The values of density, maximum zone-centre phonon frequency without LO shift and bulk modulus below were calculated, not measured. They cover 8 crystals of two elements and were obtained with PET-OMat-S in UPET.

```
crystal              density (g/cm³)  max. phonon at Γ, no LO shift (cm⁻¹)  bulk modulus (GPa)
V3Mn (Cmmm)                     6.81                                266.83               191.6
V7Fe6 (R-3m)                    7.27                                381.35               166.7
Mn7Co (Pmmm)                    8.28                                267.51                92.9
NbMn (Cmmm)                     8.32                                258.16               154.9
Cu3Ag (Pmmn)                    9.29                                216.96               123.5
CdAg (CsCl type)                9.37                                121.59                71.3
Au2Pb (cubic Laves)            14.97                                167.84                85.3
Pt9Re (P-6m2)                  20.66                                198.31               254.4
```

Sorting by the maximum zone-centre phonon frequency without LO shift roughly sorts the crystals by the density in reverse. One exception involves Pt9Re and CdAg. Of the two, Pt9Re has the higher maximum zone-centre phonon frequency without LO shift, 198.31 cm⁻¹ to 121.59 cm⁻¹. Its density, at 20.66 g/cm³, is higher than the 9.37 g/cm³ of CdAg.